The table below gives the density of states near the Fermi level, lattice parameter c and density of 6 crystals of space group Cm that contain nickel, calculated with PBEsol in Quantum ESPRESSO.

| crystal | DOS within 0.2 eV of the Fermi level (states/eV per atom) | c (Å) | density (g/cm³) |
|---|---|---|---|
| CoNi2Cu3 | 1.328 | 4.807 | 9.322 |
| CoNiRu | 1.261 | 5.061 | 10.544 |
| NiPtRu2 | 1.132 | 4.587 | 14.449 |
| Co2Ni | 0.913 | 5.826 | 9.418 |
| Ni3Sn2Sb2 | 0.413 | 5.247 | 8.769 |
| Al5Ni2Cu2Rh | 0.359 | 6.743 | 5.962 |

Crystals with a larger lattice parameter c tend, on the whole, to have a lower density of states near the Fermi level. This does not hold for CoNi2Cu3 and NiPtRu2. The lattice parameter c of CoNi2Cu3 is larger, at 4.807 Å against 4.587 Å, but its density of states near the Fermi level is higher, at 1.328 states/eV per atom against 1.132 states/eV per atom.